### Calculated mean nearest-neighbour distance and density of crystals of space group Fmmm that contain cobalt

For this exercise, 7 crystals of space group Fmmm that contain cobalt were calculated with MEAM in LAMMPS, and the table gives their mean nearest-neighbour distance and density. Unlike the other columns, the mean atomic mass comes straight from the formula and not from the calculations.

| crystal | mean nearest-neighbour distance (Å) | mean atomic mass (u) | density (g/cm³) |
|---|---|---|---|
| Fe3Co2 | 2.4392 | 57.08 | 8.273 |
| MnFe2Co2 | 2.4424 | 56.90 | 8.173 |
| Fe2Co | 2.4574 | 56.87 | 8.208 |
| Fe4Co | 2.4601 | 56.46 | 8.082 |
| FeCo7Ni8 | 2.4893 | 58.62 | 8.786 |
| MnFe4Co6Ni5 | 2.4981 | 57.84 | 8.493 |
| Mn5Fe4Co6Ni | 2.5179 | 56.90 | 8.190 |

Looking down the density column, the largest value belongs to FeCo7Ni8 (8.786 g/cm³) and the smallest to Fe4Co (8.082 g/cm³). On the whole, a higher mean atomic mass goes with a higher density in this table.

Check MnFe2Co2 and Fe2Co for yourself. MnFe2Co2 has the higher mean atomic mass (56.90 u, against 56.87 u for Fe2Co), yet its density (8.173 g/cm³) is lower than that of Fe2Co (8.208 g/cm³). Two quantities fix the density: the mean atomic mass and the volume per atom. Their ratio, with u and Å³ as units and multiplied by 1.6605, gives the density in g/cm³. A mean density of 8.490 g/cm³ is found for the 3 crystals that contain nickel, and one of 8.184 g/cm³ for the rest.